**Computed formation energy, density and volume per atom across crystals of four elements**

For 15 crystals of four elements, the formation energy, density and volume per atom were calculated with r2SCAN using the unnamed plane-wave code, and the results are given below. Unlike the other columns, the mean atomic mass comes directly from the formula, not from the calculations.

```json
[
  {"crystal": "Al3B3AsN5", "structure": "Amm2", "formation energy (eV/atom)": -0.4048, "density (g/cm³)": 3.10, "volume per atom (Å³)": 11.51, "mean atomic mass (u)": 21.5},
  {"crystal": "Zn5TeSe2S2", "structure": "Imm2", "formation energy (eV/atom)": -0.8187, "density (g/cm³)": 4.99, "volume per atom (Å³)": 22.49, "mean atomic mass (u)": 67.7},
  {"crystal": "YAl4GaN6", "structure": "C2", "formation energy (eV/atom)": -1.1667, "density (g/cm³)": 5.06, "volume per atom (Å³)": 9.60, "mean atomic mass (u)": 29.2},
  {"crystal": "Sc4AlInN6", "structure": "C2", "formation energy (eV/atom)": -1.6069, "density (g/cm³)": 5.06, "volume per atom (Å³)": 11.10, "mean atomic mass (u)": 33.8},
  {"crystal": "Cd5HgSeS5", "structure": "P31m", "formation energy (eV/atom)": -0.7171, "density (g/cm³)": 5.32, "volume per atom (Å³)": 26.05, "mean atomic mass (u)": 83.5},
  {"crystal": "Sc2AlBiO6", "structure": "P-6m2", "formation energy (eV/atom)": -2.7486, "density (g/cm³)": 5.44, "volume per atom (Å³)": 12.88, "mean atomic mass (u)": 42.2},
  {"crystal": "TiTaNbAl5", "structure": "P4/mmm", "formation energy (eV/atom)": -0.3866, "density (g/cm³)": 5.88, "volume per atom (Å³)": 16.12, "mean atomic mass (u)": 57.1},
  {"crystal": "LaLuZr2O7", "structure": "Imma", "formation energy (eV/atom)": -3.7511, "density (g/cm³)": 6.76, "volume per atom (Å³)": 13.58, "mean atomic mass (u)": 55.3},
  {"crystal": "Zr2NbCN2", "structure": "Cm", "formation energy (eV/atom)": -1.0905, "density (g/cm³)": 6.81, "volume per atom (Å³)": 12.82, "mean atomic mass (u)": 52.6},
  {"crystal": "BaAl2AuGe", "structure": "I4mm", "formation energy (eV/atom)": -0.6115, "density (g/cm³)": 6.81, "volume per atom (Å³)": 22.46, "mean atomic mass (u)": 92.2},
  {"crystal": "SnPb3Te2S2", "structure": "P4/mmm", "formation energy (eV/atom)": -0.4316, "density (g/cm³)": 7.18, "volume per atom (Å³)": 30.62, "mean atomic mass (u)": 132.5},
  {"crystal": "ZrHfMo2Si4", "structure": "Pmm2", "formation energy (eV/atom)": -0.3501, "density (g/cm³)": 7.27, "volume per atom (Å³)": 16.38, "mean atomic mass (u)": 71.7},
  {"crystal": "YbZrWO6", "structure": "P4mm", "formation energy (eV/atom)": -3.0431, "density (g/cm³)": 7.33, "volume per atom (Å³)": 13.70, "mean atomic mass (u)": 60.5},
  {"crystal": "Zr3HfSi2C2", "structure": "Pm", "formation energy (eV/atom)": -0.4936, "density (g/cm³)": 7.61, "volume per atom (Å³)": 14.52, "mean atomic mass (u)": 66.5},
  {"crystal": "TiTa2NbC4", "structure": "I-4m2", "formation energy (eV/atom)": -0.8510, "density (g/cm³)": 10.47, "volume per atom (Å³)": 10.92, "mean atomic mass (u)": 68.8}
]
```

The mean atomic mass generally follows the volume per atom: a larger volume per atom mostly comes with a higher mean atomic mass. The tendency does not hold for LaLuZr2O7 and TiTa2NbC4. With 13.58 Å³ against 10.92 Å³, LaLuZr2O7 leads in volume per atom, while its mean atomic mass of 55.3 u is lower than the 68.8 u of TiTa2NbC4. The mean volume per atom is 26.39 Å³ among the 3 crystals that contain sulfur and 13.80 Å³ among the others. Of all entries, SnPb3Te2S2 has the largest volume per atom, 30.62 Å³, and YAl4GaN6 the smallest, 9.60 Å³.